## Band gaps for a set of crystals that contain nitrogen

The band gaps in the following table are calculated values. They were obtained with LDA in SIESTA for 18 crystals that contain nitrogen. The structures used here come from an earlier relaxation with rev-vdW-DF2, not with the method of the present calculations. Keep in mind that the mean atomic mass is given by the formula. It is not an output of the calculations.

```
crystal       structure  band gap (eV)  mean atomic mass (u)
HgAsI2N            Amm2          1.289                108.66
Ga3Sb2N            Immm          0.000                 77.78
In2PN             P-6m2          0.000                 68.66
BSbN2             P-3m1          1.496                 40.15
InBN2             P-6m2          0.000                 38.41
GaAlN2             Pmma          1.512                 31.18
Al2B4As3N3         P3m1          0.000                 30.33
InB2N3             C2/m          0.000                 29.74
AlGa3B2N6          Amm2          2.210                 28.48
AlGaBN3            P3m1          1.631                 24.92
InB7N8             Amm2          0.916                 18.91
AlBN2              C2/m          3.120                 16.45
AlB2N3             C2/m          2.777                 15.10
AlB3N4             Pmm2          2.336                 14.43
AlB5N6               Cm          2.521                 13.76
BN             wurtzite          5.085                 12.41
BN             P6_3/mmc          3.335                 12.41
BN          zinc blende          4.457                 12.41
```

On average, the band gap is 0.229 eV for the 4 crystals that contain indium. For the remaining crystals it is 2.269 eV. As a tendency, a crystal with a larger band gap has a lower mean atomic mass. One exception is HgAsI2N, whose band gap of 1.289 eV is larger than the 0.000 eV of InBN2, whilst its mean atomic mass, 108.66 u, is higher than 38.41 u.